## Calculated formation energy, volume per atom and density of crystals of four elements

This section collects formation energy, volume per atom and density for 12 crystals of four elements. The values are results of SevenNet-0 calculations carried out with SevenNet 0.13.0. The mean atomic mass listed in the table is not a calculated result. It follows directly from the chemical formula.

| crystal | structure | formation energy (eV/atom) | volume per atom (Å³) | density (g/cm³) | mean atomic mass (u) |
|---|---|---|---|---|---|
| Sc2TaNbO8 | C2 | −3.093 | 11.4 | 6.0 | 41.0 |
| GaIn2BN4 | Pm | −0.088 | 12.1 | 6.3 | 45.8 |
| Zr3CrMo2N6 | P3m1 | −0.851 | 10.9 | 7.7 | 50.1 |
| Ba3Nb2PbO9 | P6_3/mmc | −2.616 | 17.3 | 6.1 | 63.3 |
| ZrRuPb2O6 | Pmm2 | −1.691 | 14.2 | 8.2 | 70.3 |
| LuScAl2Se6 | P2_1/c | −1.174 | 23.7 | 5.2 | 74.8 |
| TaWMoN3 | P3m1 | −0.540 | 10.6 | 13.2 | 83.8 |
| SrCaPd4As4 | C2/m | −0.774 | 20.0 | 7.1 | 85.3 |
| NiPd2RuGe2 | P4/nmm | −0.398 | 14.6 | 9.8 | 86.3 |
| HfTaCN | R3m | −1.163 | 11.6 | 13.8 | 96.4 |
| Au2PdPbO4 | I-4m2 | −0.161 | 14.7 | 10.9 | 96.4 |
| CoNiPtRu | Pmmm | 0.038 | 12.8 | 13.4 | 103.4 |

At the upper end of the density column stands HfTaCN with 13.8 g/cm³. At the lower end stands LuScAl2Se6 with 5.2 g/cm³. There is a general tendency for the density to be higher in crystals whose mean atomic mass is higher. Not every pair follows the rule. For LuScAl2Se6 the mean atomic mass is 74.8 u and for GaIn2BN4 it is 45.8 u, yet the density of LuScAl2Se6 (5.2 g/cm³) is lower than that of GaIn2BN4 (6.3 g/cm³). The heavier atoms of LuScAl2Se6 would by themselves make it denser than GaIn2BN4. However, its volume per atom of 23.7 Å³, compared with 12.1 Å³ for GaIn2BN4, is large enough that LuScAl2Se6 ends up less dense. Density is the ratio of mass to volume, so this accounts for the difference completely. The same kind of deviation is seen between SrCaPd4As4 and ZrRuPb2O6. The mean atomic mass of SrCaPd4As4 is higher than that of ZrRuPb2O6 (85.3 u and 70.3 u), and yet the density of SrCaPd4As4 is lower, at 7.1 g/cm³ against 8.2 g/cm³. Since density equals mean atomic mass over volume per atom, SrCaPd4As4 can be less dense than ZrRuPb2O6 despite its heavier atoms. This is the case here, because each atom of SrCaPd4As4 occupies 20.0 Å³ against 14.2 Å³ for ZrRuPb2O6. The mean atomic mass is almost equal for TaWMoN3 (83.8 u) and SrCaPd4As4 (85.3 u), whereas the density is 13.2 g/cm³ for the former and 7.1 g/cm³ for the latter.